**Results for crystals that contain tantalum: longitudinal speed of sound and volume per atom**

Here are 19 crystals that contain tantalum with their longitudinal speed of sound and volume per atom, calculated with MACE-MPA-0 using MACE.

| crystal | longitudinal speed of sound (km/s) | volume per atom (Å³) |
|---|---|---|
| ScTaGa2Ni2 (Pmc2_1) | 4.7 | 15.03 |
| TaNbMo2As8 (Pm) | 5.6 | 17.60 |
| TaS (I4_1md) | 6.0 | 15.21 |
| TaNbIn2O8 (P2) | 5.9 | 12.59 |
| TaNbP2 (Imm2) | 6.4 | 15.48 |
| TaMoN2 (Imm2) | 7.1 | 10.54 |
| TaNb2Re (P2/m) | 5.2 | 17.20 |
| Ta4Co2WMo (P4/nmm) | 4.9 | 15.62 |
| Ta2CuAu (Pmmm) | 4.1 | 16.25 |
| SrTaRu2Si2 (P4mm) | 4.0 | 19.78 |
| TiTaSi2 (P2_1/m) | 6.1 | 14.98 |
| Mg2TaSb3O12 (Cmm2) | 6.8 | 11.65 |
| Ta5VN3 (Cm) | 5.6 | 13.13 |
| HfTa2N3 (P-3m1) | 5.2 | 11.16 |
| TaWSiC (R3m) | 4.4 | 13.36 |
| HfTaSi2 (Pmmm) | 4.6 | 16.58 |
| TaNbMoC3 (I4mm) | 7.7 | 11.11 |
| Ta4NbMo (C2/m) | 4.4 | 17.70 |
| Ba3LaTaAl3O12 (Amm2) | 6.2 | 12.57 |

On the whole, the longitudinal speed of sound falls as the volume per atom rises in this table. Against this, TaNbP2 has a larger volume per atom than HfTa2N3 (15.48 Å³ against 11.16 Å³), while its longitudinal speed of sound is higher: 6.4 km/s against 5.2 km/s. A mean longitudinal speed of sound of 4.8 km/s holds for the 4 crystals that contain silicon, compared with 5.7 km/s for the others.